Maximum atomic spin moments in crystals that contain iron, calculated values

The table lists the maximum atomic spin moments of 15 crystals that contain iron, calculated with PBE in FLEUR. Structural relaxation preceded these calculations and used PBEsol. The mean atomic mass is derived from the formula alone.

```
crystal     structure  max. spin moment of an atom (μB)  mean atomic mass (u)
Fe3CoNiPt        P4mm                              2.78                  80.0
MnFePt6         Fm-3m                              3.66                 160.2
Ti2FeCo        P4/mmm                              0.77                  52.6
FeCo            Fd-3m                              2.09                  57.4
Mn3Fe3Sn2        P4mm                              2.23                  71.2
Fe2CoNi          Pmm2                              2.50                  57.3
BaHfFe2O6      P4/mmm                              1.84                  52.4
FePd6Pt        P4/mmm                              3.31                 111.2
Fe8CoNi3        P-3m1                              2.45                  56.8
Fe3Co2Ni3          Pm                              2.52                  57.7
Fe2CoPt          Cmcm                              2.71                  91.4
Fe3Ni2           R-3m                              2.65                  57.0
Mn2FeCo3P3       Amm2                              2.69                  48.4
Fe13Sn3         Pm-3m                              2.63                  67.6
Fe2Ni3Ru       P4/mmm                              2.68                  64.8
```

A larger maximum atomic spin moment mostly goes with a higher mean atomic mass. Mn2FeCo3P3 runs against this: its maximum atomic spin moment is larger than that of Mn3Fe3Sn2 (2.69 μB against 2.23 μB), yet its mean atomic mass is lower (48.4 u against 71.2 u). Crystals that contain platinum, 4 in number, average 3.12 μB in maximum atomic spin moment. The remaining ones average 2.28 μB.